Gathered in the table are 7 crystals of three elements, together with their maximum zone-centre phonon frequency without LO shift, volume per atom, density and minimum optical phonon frequency as calculated with the unnamed code using HSE03.

```
crystal            max. phonon at Γ, no LO shift (cm⁻¹)  volume per atom (Å³)  density (g/cm³)  min. optical phonon at Γ (cm⁻¹)
AlWO4 (Cmmm)                                     901.00                   9.9             7.72                            168.2
Al3Ni2Ru (P-3m1)                                 363.56                  12.3             6.75                            152.2
Al3Ni2Rh (P-3m1)                                 346.13                  12.3             6.76                            133.4
MnAlNi2 (Heusler)                                302.93                  12.5             6.61                            220.7
HfMo2N (Cmmm)                                    579.79                  14.4            11.08                            103.6
HfW2N (Cmmm)                                     603.62                  14.6            15.98                             94.6
HfTi2N (Cmmm)                                    651.71                  14.8             8.10                            148.0
```

The minimum optical phonon frequency spans the range from 94.6 cm⁻¹ for HfW2N to 220.7 cm⁻¹ for MnAlNi2. In most of these crystals a higher density is matched by a lower minimum optical phonon frequency, although this holds as a tendency rather than a rule. One pair that goes against it is AlWO4 and Al3Ni2Ru. Although AlWO4 has the higher density, 7.72 g/cm³ compared with 6.75 g/cm³, its minimum optical phonon frequency of 168.2 cm⁻¹ is higher than the 152.2 cm⁻¹ of Al3Ni2Ru. A mean minimum optical phonon frequency of 115.4 cm⁻¹ is found for the 3 crystals that contain nitrogen, whereas the others reach an average of 168.6 cm⁻¹.